Mean nearest-neighbour distance and density of states near the Fermi level of crystals that contain selenium

For 15 crystals that contain selenium the table gives mean nearest-neighbour distance and density of states near the Fermi level. The numbers were calculated with LDA, run in SIESTA 5.4.2.

```
crystal           structure  mean nearest-neighbour distance (Å)  DOS within 0.2 eV of the Fermi level (states/eV per atom)
NbSnSe2S2              P2/m                               2.5217                                                        0.5
MnGaSe2Cl              P2/m                               2.5077                                                        0.3
GaSbTeSe2               R3m                               2.7627                                                        0.1
Co3Se4                 C2/m                               2.3534                                                        0.9
TaMoSe4                P2/m                               2.5571                                                        0.5
ZrSe                WC type                               2.7166                                                        0.1
ZrPdSe4                P2/m                               2.5806                                                        0.3
SrGeSe3    cubic perovskite                               2.7230                                                        0.5
Pt3Te2Se4              P3m1                               2.5779                                                        0.3
TaVSe5                 I4mm                               2.3289                                                        0.6
TiSnSeS3               P3m1                               2.5492                                                        0.6
Fe2SeS                P-6m2                               2.2957                                                        1.1
CoSe                 P4/nmm                               2.2898                                                        1.1
WSnSe4                 P2/m                               2.5615                                                        0.4
ZrSnSe4                P2/m                               2.6911                                                        0.3
```

The largest mean nearest-neighbour distance belongs to GaSbTeSe2, at 2.7627 Å, and the smallest mean nearest-neighbour distance to CoSe, at 2.2898 Å. Mean nearest-neighbour distance and density of states near the Fermi level roughly move against each other: where the mean nearest-neighbour distance is larger, the density of states near the Fermi level is mostly lower. The trend fails for SrGeSe3 and MnGaSe2Cl. SrGeSe3 leads in mean nearest-neighbour distance, 2.7230 Å to 2.5077 Å, and yet its density of states near the Fermi level of 0.5 states/eV per atom is higher than the 0.3 states/eV per atom of MnGaSe2Cl.